Calculated elastic constant C33, transverse speed of sound and shear modulus of crystals of space group P4_2/mmc

With r2SCAN in VASP 6.6.1, the elastic constant C33, transverse speed of sound and shear modulus were calculated for 10 crystals of space group P4_2/mmc, and the table collects the results.

| crystal | C33 (GPa) | transverse speed of sound (km/s) | shear modulus (GPa) |
|---|---|---|---|
| SnSe | 135 | 1.14 | 7 |
| NiS | 267 | 2.34 | 26 |
| PdS | 247 | 1.88 | 21 |
| PbO | 185 | 1.25 | 15 |
| PtSe | 272 | 1.55 | 25 |
| PdO | 354 | 2.13 | 37 |
| CuO | 384 | 1.92 | 23 |
| AgO | 226 | 1.08 | 8 |
| PtS | 323 | 1.88 | 36 |
| NiO | 490 | 3.07 | 60 |

Where the shear modulus is higher, the transverse speed of sound is mostly higher too. An exception is PtSe: its shear modulus is higher than that of PdS (25 GPa against 21 GPa), yet its transverse speed of sound is lower (1.55 km/s against 1.88 km/s).